Calculated densities of states near the Fermi level for crystals of two elements

Here are 8 crystals of two elements with their densities of states near the Fermi level. The values come from PBEsol+SOC calculations run in FLEUR. These runs start from structures that PBE had already relaxed. Mean atomic mass is listed for reference. It follows from the formula.

```
crystal   structure  DOS within 0.2 eV of the Fermi level (states/eV per atom)  mean atomic mass (u)
LaMg3         Fm-3m                                                        0.5                 52.96
InN         WC type                                                        0.2                 64.41
MgIn        WC type                                                        0.4                 69.56
WN          WC type                                                        0.5                 98.92
LaPd3    Cu3Au type                                                        0.3                114.54
La2Ge      P6_3/mmc                                                        1.5                116.82
AuSn2      fluorite                                                        0.6                144.80
La2Pb      P6_3/mmc                                                        1.8                161.67
```

The highest density of states near the Fermi level belongs to La2Pb (1.8 states/eV per atom), the lowest to InN (0.2 states/eV per atom). Mean atomic mass and density of states near the Fermi level tend to move together here. The crystals with a higher mean atomic mass mostly show a higher density of states near the Fermi level.

Compare LaPd3 and LaMg3: LaPd3 has a mean atomic mass of 114.54 u and LaMg3 one of 52.96 u, so LaPd3 has the higher mean atomic mass. Its density of states near the Fermi level is lower, though: 0.3 states/eV per atom for LaPd3, 0.5 states/eV per atom for LaMg3. Splitting the table: 4 crystals contain lanthanum, and their mean density of states near the Fermi level is 1.0 states/eV per atom, against 0.4 states/eV per atom for the remaining ones. With mean atomic mass values of 114.54 u and 116.82 u, LaPd3 and La2Ge are almost level. Their density of states near the Fermi level is not, at 0.3 states/eV per atom for LaPd3 and 1.5 states/eV per atom for La2Ge.